### Table of lattice parameter b, density, Young's modulus and volume per atom for crystals of space group P2/m that contain oxygen

The table lists the lattice parameter b, density, Young's modulus and volume per atom of 13 crystals of space group P2/m that contain oxygen, calculated with PET-MAD-S 1.6 in UPET.

| crystal | b (Å) | density (g/cm³) | Young's modulus (GPa) | volume per atom (Å³) |
|---|---|---|---|---|
| TiCrRu2O8 | 2.8140 | 5.9 | 312.0 | 10.101 |
| Ti3WO8 | 2.9110 | 5.9 | 265.6 | 10.622 |
| Ru3WO8 | 3.0446 | 7.9 | 230.4 | 10.722 |
| TiRu2WO8 | 2.8677 | 7.3 | 247.3 | 10.723 |
| TiNbRu2O8 | 3.0402 | 6.0 | 222.8 | 10.817 |
| Co2NiPbO4 | 2.9089 | 8.6 | 217.0 | 10.837 |
| HfTiRu2O8 | 3.0853 | 7.0 | 242.4 | 11.051 |
| Co2PtPbO4 | 2.9218 | 10.7 | 211.9 | 11.367 |
| Co2PdPbO4 | 2.9237 | 9.0 | 187.7 | 11.379 |
| WSiGe4O8 | 2.8036 | 5.7 | 92.1 | 13.170 |
| CrWMoO9 | 3.7489 | 4.6 | 268.2 | 14.172 |
| ZrWGe4O8 | 3.0212 | 5.7 | 91.4 | 14.386 |
| WGe4PbO8 | 3.1332 | 6.0 | 60.2 | 16.008 |

On the whole, the Young's modulus is lower where the volume per atom is larger. CrWMoO9 goes against this: its volume per atom is larger than that of TiNbRu2O8 (14.172 Å³ against 10.817 Å³), yet its Young's modulus is higher (268.2 GPa against 222.8 GPa). TiCrRu2O8 tops the table in Young's modulus with 312.0 GPa, while WGe4PbO8 is at the bottom with 60.2 GPa.